## Computed distance to the site's neighbours and change in volume per atom in point defects in crystals that contain antimony

Shown below are 10 point defects in crystals that contain antimony with their distance to the site's neighbours and change in volume per atom. All values were calculated with PBE+D3(BJ) using VASP.

```
crystal    crystal structure                                              defect  mean distance to neighbours (Å)  change in volume (%)
BiSb3Te6                 R3m                                             16.7% P                            2.722                  −7.9
Bi2Sb4Te9              P-3m1                                            11.1% As                            2.922                  −4.6
AlB2SbP2                P3m1                          Ge-doped, cell of 24 atoms                            2.098                  −2.8
Sb4Te5S                   P1                          Cl-doped, cell of 30 atoms                            2.930                  −0.2
Sb2S3                   R-3m  7.14% Pb, −0.5% biaxial strain in the (0001) plane                            2.925                   0.1
BiSbTe2S                 R3m                                            14.3% Pb                            2.874                   0.2
ScSbTe2Se                R3m                           I-doped, cell of 35 atoms                            2.955                   0.4
SbSBr                   Pnma                                            12.5% Pb                            2.941                   0.7
SbTe                   P-3m1                                            16.7% Bi                            2.989                   1.3
YBi2SbS6                  Cm                                            8.33% Br                            3.083                   2.9
```

Crystals with a larger distance to the site's neighbours tend to have a larger change in volume per atom as well. The trend does not hold everywhere. Compared with BiSbTe2S with 14.3% Pb, Cl-doped Sb4Te5S has a larger distance to the site's neighbours (2.930 Å against 2.874 Å), but its change in volume per atom is smaller (−0.2 % against 0.2 %). The largest distance to the site's neighbours in the table belongs to YBi2SbS6 with 8.33% Br (3.083 Å), the smallest to Ge-doped AlB2SbP2 (2.098 Å). Although their distance to the site's neighbours is almost identical, at 2.922 Å for Bi2Sb4Te9 with 11.1% As and 2.930 Å for Cl-doped Sb4Te5S, the two differ clearly in change in volume per atom, with −4.6 % and −0.2 %.